**The minimum direct gaps of crystals that contain cadmium**

Here we summarize PBE+D3(BJ) calculations in SIESTA of the minimum direct gaps for 10 crystals that contain cadmium. Before these calculations, all structures had been relaxed with PBE. Unlike the other columns, the mean atomic mass is taken from the formula rather than calculated.

```
crystal            minimum direct gap (eV)  mean atomic mass (u)
Zn3CdS4 (P3m1)                        1.69                    55
Mg2ZnCdO4 (R3m)                       1.41                    36
BeCdTeSe (P3m1)                       1.38                    82
ZnCd2Te3 (I-4m2)                      0.81                   112
ZnCdTe2 (P3m1)                        0.81                   108
ZnCd2Se3 (I-4m2)                      0.78                    88
Cd5Se2S3 (R3m)                        0.76                    82
ZnCdTe2 (R3m)                         0.76                   108
Mg4CdTeS4 (R3m)                       0.69                    47
Mg3Zn2CdO6 (P3m1)                     0.63                    34
```

Knowing the minimum direct gap of a crystal here tells you little about its mean atomic mass. The minimum direct gap spans from 0.63 eV for Mg3Zn2CdO6 to 1.69 eV for Zn3CdS4.